The table lists the band gap and Grüneisen parameter of 9 crystals of space group C2/m that contain arsenic, calculated with PBEsol in VASP 6.6.1.

| crystal | band gap (eV) | Grüneisen parameter at 300 K |
|---|---|---|
| WAs2 | 0.000 | 1.597 |
| Mg3As2 | 0.828 | 1.522 |
| Ca6As2PI3 | 1.396 | 1.496 |
| Ca6AsP2I3 | 1.435 | 1.487 |
| BaSrCd4As4 | 0.197 | 1.445 |
| TaAs2 | 0.000 | 1.324 |
| NbAs2 | 0.000 | 1.314 |
| BaMg2BiAs | 0.663 | 1.279 |
| BaMg2SbAs | 0.802 | 1.260 |

No clear link between Grüneisen parameter and band gap appears in these data.

Band gaps calculated with PBEsol are usually smaller than measured ones.